### A table of bulk modulus, volume per atom, Young's modulus and density for crystals of two elements

Here are the bulk modulus, volume per atom, Young's modulus and density I calculated for 8 crystals of two elements, using vdW-DF3-opt1 as implemented in Quantum ESPRESSO.

```
crystal,structure,bulk modulus (GPa),volume per atom (Å³),Young's modulus (GPa),density (g/cm³)
TiTe2,P6_3/mmc,35.71,27.0,35.9,6.202
TiTe2,CdI2 type,37.77,26.1,59.8,6.424
TaV2,cubic Laves,211.35,14.6,109.0,10.696
LaS,rock salt,89.49,24.7,109.8,5.740
YS,rock salt,103.20,20.6,121.6,4.877
GaCu7,Fm-3m,161.07,11.7,159.7,9.145
TaPd,P4/nmm,222.84,16.3,174.8,14.659
TaPd,R-3m,211.63,16.2,193.4,14.753
```

The Young's modulus ranges from 35.9 GPa for TiTe2 (P6_3/mmc) up to 193.4 GPa for TaPd (R-3m). The Young's modulus and the bulk modulus broadly go together here, so that a higher Young's modulus usually comes with a higher bulk modulus. An example that does not follow the pattern is YS, whose Young's modulus of 121.6 GPa exceeds the 109.0 GPa of TaV2, while the bulk modulus of YS (103.20 GPa) is lower than that of TaV2 (211.35 GPa).